### Computed values of density and volume per atom for crystals that contain yttrium

I used UPET 0.3.1 with PET-OMat-S to calculate the density and volume per atom of 11 crystals that contain yttrium. The table collects the results. The mean atomic mass in the table is not a calculated result. It follows from the formula.

```
crystal,density (g/cm³),mean atomic mass (u),volume per atom (Å³)
YCoIr4 (Cmmm),15.29,152.79,16.598
YPd2B2C (I4/mmm),7.27,55.90,12.772
Y3AlInN5 (Cm),5.86,47.86,13.558
Y3ScAl2N6 (C2),5.06,37.47,12.305
Y2SO2 (P-3m1),4.84,48.37,16.581
YAl3N4 (C2/m),4.50,28.23,10.415
YH3 (Fm-3m),4.42,22.98,8.629
Y3CoO6 (P-62m),4.11,42.16,17.037
YGa6 (Pm-3m),4.00,72.46,30.084
YS (zinc blende),3.49,60.48,28.742
Y2C3N6 (C2/m),3.46,27.08,12.987
```

The volume per atom ranges from 8.629 Å³ for YH3 to 30.084 Å³ for YGa6. As a rule, the mean atomic mass and the volume per atom rise together in this table, though not in every case. The tendency does not hold for YPd2B2C and Y3CoO6. The mean atomic mass of YPd2B2C is higher (55.90 u against 42.16 u), but its volume per atom (12.772 Å³) is smaller than that of Y3CoO6 (17.037 Å³). The tendency likewise fails for YCoIr4 and YS. With 152.79 u, YCoIr4 has the higher mean atomic mass of the two (YS: 60.48 u), and still its volume per atom of 16.598 Å³ is smaller than the 28.742 Å³ of YS.